The values in the following table, the effective hole mass, volume per atom and minimum direct gap of 9 crystals that contain tin, were obtained from PBE calculations in VASP 6.6.1. The column with the mean atomic mass comes from the formula of each crystal, not from the calculations.

```
crystal        structure  hole mass (mₑ)  mean atomic mass (u)  volume per atom (Å³)  minimum direct gap (eV)
NaScSn2O6           C2/m            2.61                    40                 14.83                      2.0
BaSnS3          P6_3/mmc            0.60                    70                 26.73                      0.5
GeSnSb4S8             P1            0.68                    67                 29.32                      1.4
SnC             wurtzite            0.21                    65                 16.42                      0.8
ZrHf2Si4SnO16       Immm            1.68                    39                 10.37                      2.1
GeSnSb4S8             Cm            0.22                    67                 26.34                      0.6
CaSnSe2             R-3m            0.26                    79                 27.67                      1.0
Tl2SnPbI6         P4/mmm            0.08                   150                 49.90                      0.8
HfGeSn2O8           P2/m            1.71                    51                 11.91                      1.2
```

On the whole, the mean atomic mass is higher where the volume per atom is larger, although the rule is not strict. One exception is GeSnSb4S8 (P1), which has a larger volume per atom than BaSnS3 (29.32 Å³ against 26.73 Å³) but a lower mean atomic mass (67 u against 70 u). The volume per atom ranges from 10.37 Å³ for ZrHf2Si4SnO16 up to 49.90 Å³ for Tl2SnPbI6.